The values in the table were not taken from experiment but calculated with PBE+D3(BJ) in GPAW: they gave the mean nearest-neighbour distance, density, band gap and maximum zone-centre phonon frequency without LO shift of 11 crystals that contain antimony.

```
crystal    structure  mean nearest-neighbour distance (Å)  density (g/cm³)  band gap (eV)  max. phonon at Γ, no LO shift (cm⁻¹)
SbAsP2            P1                                2.426              5.0           0.00                                 336.7
Ga2SbP         P-4m2                                2.474              5.0           0.17                                 331.1
Al3SbAs2       I-4m2                                2.503              3.9           1.19                                 371.1
CuSbPCl         P3m1                                2.548              5.1           0.42                                 318.3
AlInSbAs        Pmm2                                2.579              4.9           0.26                                 328.6
In2SbP          P3m1                                2.623              5.3           0.00                                 295.2
In2SbP         P-4m2                                2.643              5.3           0.00                                 280.7
ZnHgSbI         P3m1                                2.721              6.4           0.00                                 207.9
InSbSe3          R3m                                2.764              6.2           0.36                                 204.3
SbAsTeSe2        R3m                                2.776              6.3           0.29                                 209.6
SbBr3           C2/m                                2.824              4.4           2.18                                 193.8
```

In this set, the maximum zone-centre phonon frequency without LO shift ranged from 193.8 cm⁻¹ for SbBr3 to 371.1 cm⁻¹ for Al3SbAs2. Crystals with a higher maximum zone-centre phonon frequency without LO shift mostly had a smaller mean nearest-neighbour distance, though the tendency was not strict.

Comparing Al3SbAs2 with SbAsP2 gave a counterexample. The maximum zone-centre phonon frequency without LO shift of Al3SbAs2, 371.1 cm⁻¹, was higher than that of SbAsP2, 336.7 cm⁻¹, whereas its mean nearest-neighbour distance, 2.503 Å, was larger than the 2.426 Å found for SbAsP2. Taking only the 5 crystals that contain phosphorus, we obtained a mean maximum zone-centre phonon frequency without LO shift of 312.4 cm⁻¹, compared with 252.6 cm⁻¹ for all others. Band gaps from PBE+D3(BJ) are usually underestimated compared with measurements. The calculations said nothing about whether every one of these crystals can be synthesised. Some are known only as predictions.